Data brief: degree of spin polarisation near the Fermi level and maximum atomic spin moment of crystals of space group I4mm

The table lists the degree of spin polarisation near the Fermi level and maximum atomic spin moment of 10 crystals of space group I4mm, calculated with PBEsol in Quantum ESPRESSO 7.5. All structures were relaxed with PBE before these calculations. Mean atomic masses are given for reference and follow from the formulae.

```
crystal    degree of spin polarisation (%)  max. spin moment of an atom (μB)  mean atomic mass (u)
FeNi3Pt                              68.71                              2.79                  85.4
CoNiPt                               67.31                              1.96                 104.2
CoPdPt                               63.07                              2.10                 120.1
KLaMoO4                              26.07                              0.65                  48.3
Fe2Co2Au3                            69.13                              2.87                 117.2
CoNiCu                               61.41                              1.76                  60.4
FeCoPt                               63.64                              2.86                 103.3
CoNiPd                               67.99                              1.95                  74.7
Fe2Co2Ni3                            66.15                              2.60                  57.9
CoCuPt                               62.06                              1.92                 105.9
```

- Where the degree of spin polarisation near the Fermi level is higher, the maximum atomic spin moment is mostly larger too.
- Compare CoNiPd with FeCoPt: the degree of spin polarisation near the Fermi level is 67.99 % against 63.64 %, so higher for CoNiPd, while the maximum atomic spin moment of CoNiPd is smaller, 1.95 μB against 2.86 μB.
- The degree of spin polarisation near the Fermi level of Fe2Co2Au3 is the highest in the table, at 69.13 %, and that of KLaMoO4 the lowest, at 26.07 %.
- Compare Fe2Co2Au3 and CoNiPd: close in degree of spin polarisation near the Fermi level (69.13 %, 67.99 %), they are well apart in maximum atomic spin moment (2.87 μB, 1.95 μB).